The table lists the mean nearest-neighbour distance and surface energy of 9 films with (111) faces. All values were calculated with EAM in LAMMPS.

| crystal | crystal structure | film | mean nearest-neighbour distance (Å) | surface energy (J/m²) |
|---|---|---|---|---|
| Cu(111) | fcc | 22.6 Å | 2.54 | 1.2 |
| Al3Ni(111) | Cu3Au type | 11.1 Å | 2.63 | 1.3 |
| AlCu3(111) | Cu3Au type | 4.3 Å | 2.52 | 1.4 |
| Al(111) | fcc | 4.7 Å | 2.86 | 0.9 |
| Pt(111) | fcc | 18.1 Å | 2.73 | 1.4 |
| TiAg3(111) | Cu3Au type | 7.1 Å | 2.86 | 1.0 |
| Co3Ag(111) | Cu3Au type | 8.5 Å | 2.53 | 1.4 |
| Ni(111) | fcc | 16.2 Å | 2.48 | 1.4 |
| Ag3Au(111) | Cu3Au type | 9.4 Å | 2.81 | 0.9 |

Where the mean nearest-neighbour distance is larger, the surface energy is usually lower. Compare Pt(111) and Cu(111). The mean nearest-neighbour distance is 2.73 Å for Pt(111) and 2.54 Å for Cu(111), so Pt(111) has the larger mean nearest-neighbour distance. Still, its surface energy of 1.4 J/m² is higher than the 1.2 J/m² of Cu(111).